# Films with (010) faces: surface energy, electron affinity, band gap and mean nearest-neighbour distance

The table below lists the surface energy, electron affinity, band gap and mean nearest-neighbour distance of 9 films with (010) faces, all calculated with optB88-vdW in CP2K.

```
crystal           crystal structure    film  surface energy (J/m²)  electron affinity (eV)  band gap (eV)  mean nearest-neighbour distance (Å)
CsI3(010)                      Pnma  10.2 Å                    0.2                     4.3            1.5                                 3.21
RbAuI3(010)                    C2/m  11.8 Å                    0.2                     5.4            0.6                                 2.90
Sc2GeTe2Se2(010)               Imm2   8.7 Å                    0.4                     4.3            0.7                                 2.69
PtI2(010)                    P2_1/c  12.8 Å                    0.5                     5.4            0.4                                 2.65
SnS(010)                       Pnma   8.0 Å                    0.5                     4.0            1.1                                 2.58
Al4SbAs2P(010)                   Cm   8.1 Å                    0.8                     4.1            1.3                                 2.44
LaCO(010)                      C2/m   5.9 Å                    1.1                     1.7            2.8                                 1.96
ZrTiO4(010)                P2_12_12  12.8 Å                    1.4                     4.2            2.7                                 1.92
Li2O(010)                      Pnma   7.7 Å                    1.0                     1.6            2.4                                 1.90
```

Averaged over the 3 crystals that contain oxygen, the electron affinity is 2.5 eV, while the remaining crystals average 4.6 eV. On the whole, the mean nearest-neighbour distance is larger where the electron affinity is larger, although the trend is not strict. Not every pair follows this pattern. Although PtI2(010) has a larger electron affinity than CsI3(010), 5.4 eV versus 4.3 eV, its mean nearest-neighbour distance of 2.65 Å is smaller than that of CsI3(010), which is 3.21 Å.